## Maximum gap near the Fermi level and change in volume per atom of point defects in crystals that contain oxygen

For 10 point defects in crystals that contain oxygen, the table gives the maximum gap near the Fermi level and change in volume per atom as obtained from LDA calculations carried out with Quantum ESPRESSO.

```
crystal    crystal structure                                          defect  max. gap near the Fermi level (eV)  change in volume (%)
ZrO2                  P2_1/c                      Ti-doped, cell of 24 atoms                                3.05                −1.962
Si3SnO8                 Cmmm                                         3.12% N                                3.14                 0.467
In2Si2O7                C2/m                                         7.14% N                                1.70                 0.921
SnO2                  rutile  12.5% N, +3% biaxial strain in the (001) plane                                0.39                 0.930
Li7TaO6                   R3                                        7.14% Ni                                0.87                 1.113
ScIn3O6                   R3                      Ca-doped, cell of 40 atoms                                2.29                 1.437
ZrHf3O8                 Pmm2                       Y-doped, cell of 24 atoms                                4.26                 2.137
Al2O3                   C2/m                      Zr-doped, cell of 30 atoms                                4.00                 2.865
ZrHf2TiO8              P-4m2                       P-doped, cell of 24 atoms                                0.21                 3.639
LiAlO2                  R-3m                      Cd-doped, cell of 64 atoms                                5.08                 4.991
```

The maximum gap near the Fermi level ranges from 0.21 eV for P-doped ZrHf2TiO8 to 5.08 eV for Cd-doped LiAlO2. Between the maximum gap near the Fermi level and the change in volume per atom there is no clear relation in this table.